## Computed values for crystals of space group I-42m that contain selenium: elastic constant C13 and lattice parameter a

The table below covers 13 crystals of space group I-42m that contain selenium. For each one it gives the elastic constant C13 and lattice parameter a as I computed them with PET-MAD-S 1.6 in UPET.

```
crystal     C13 (GPa)  a (Å)
Hg4Te3Se        36.31  6.482
Ca2InAgSe4      37.05  6.416
AlCd2AgSe4      44.83  6.076
Ag2HgSnSe4      43.58  6.020
Zn4Te3Se        38.93  5.997
Al4GeSb2Se      40.68  5.932
Ga4GeSb2Se      37.57  5.931
Cu2AgAsSe4      52.27  5.816
Cu2HgSiSe4      52.05  5.753
ZrZnCu2Se4      57.06  5.725
MgCu2GeSe4      49.70  5.718
TiZnCu2Se4      58.60  5.601
BeAg2SnSe4      42.72  5.545
```

I see a tendency for a higher elastic constant C13 to come with a smaller lattice parameter a, with a few entries that don't follow it. It doesn't hold for every pair. For Cu2AgAsSe4 I get an elastic constant C13 of 52.27 GPa and a lattice parameter a of 5.816 Å, for BeAg2SnSe4 an elastic constant C13 of 42.72 GPa and a lattice parameter a of 5.545 Å, so Cu2AgAsSe4 has the higher elastic constant C13 but its lattice parameter a is larger. Hg4Te3Se has the largest lattice parameter a in the table at 6.482 Å, and BeAg2SnSe4 has the smallest lattice parameter a at 5.545 Å.

I should add that a calculation like this does not show whether all of these crystals can be made, and some exist only on paper.